# Calculated maximum atomic spin moment and maximum gap near the Fermi level of point defects in crystals that contain germanium

In the table, 12 point defects in crystals that contain germanium are listed together with their maximum atomic spin moment and maximum gap near the Fermi level, obtained from PBE calculations performed in CP2K. All structures were relaxed beforehand with PBEsol, and these geometries were kept for the present calculations.

| crystal | crystal structure | defect | max. spin moment of an atom (μB) | max. gap near the Fermi level (eV) |
|---|---|---|---|---|
| Si3Ge3N8 | P-6 | C-doped, cell of 28 atoms | 0.770 | 1.56 |
| GeBi2Te4 | – | Cd-doped, sheet, cell of 28 atoms | 0.111 | 0.66 |
| Ge3N4 | I-43d | N vacancy, cell of 27 atoms | 0.200 | 0.82 |
| ZrHfGe2O8 | I-4 | Ge vacancy (site 2 of 2), cell of 23 atoms | 0.787 | 3.22 |
| MgGeN2 | P3m1 | Fe-doped, +2% biaxial strain in the (0001) plane, cell of 36 atoms | 3.084 | 0.27 |
| GeSn3O8 | Immm | N-doped, cell of 24 atoms | 0.929 | 0.90 |
| ZrHfTiGeO8 | I-4 | F interstitial, cell of 25 atoms | 0.248 | 2.73 |
| GeSiC2 | P3m1 | H interstitial, cell of 37 atoms | 0.549 | 1.88 |
| Si2GeN4 | I-42d | Ge vacancy, cell of 27 atoms | 0.703 | 2.24 |
| CrGeTe3 | – | Al-doped, sheet, cell of 30 atoms | 3.537 | 0.54 |
| K2GeAs2 | Ibam | As vacancy, cell of 29 atoms | 0.190 | 0.45 |
| Ge2SiN4 | I-42d | Si vacancy, cell of 27 atoms | 0.798 | 1.52 |

The maximum atomic spin moments and maximum gaps near the Fermi level in the table show no consistent connection. A mean maximum gap near the Fermi level of 2.28 eV is obtained for the 3 crystals that contain oxygen, compared with 1.10 eV for the others.